The volume per atom, density and formation energy of 7 crystals of three elements were calculated with rev-vdW-DF2 in VASP and are listed below. The mean atomic mass follows directly from the formula and was not calculated.

```
crystal  structure  mean atomic mass (u)  volume per atom (Å³)  density (g/cm³)  formation energy (eV/atom)
CoIBr          R3m                    89                25.567             5.75                       -0.37
PbSnS2         P-1                    98                25.475             6.36                       -0.62
PdPtTe4     P2_1/c                   135                24.538             9.16                       -0.28
TaWS4           Pm                    82                18.463             7.39                       -1.08
MoSeO6      Pmn2_1                    34                14.413             3.90                       -1.12
MgSnN2        P3m1                    43                14.250             4.98                       -0.38
ZnCu2Pd    Heusler                    75                13.097             9.47                       -0.16
```

Of all entries, CoIBr has the largest volume per atom and ZnCu2Pd the smallest: 25.567 Å³ and 13.097 Å³. The volume per atom tends to be larger where the mean atomic mass is higher. This does not hold for PdPtTe4 and CoIBr. The mean atomic mass of PdPtTe4, 135 u, exceeds the 89 u of CoIBr, but the volume per atom of PdPtTe4 is smaller: 24.538 Å³ against 25.567 Å³.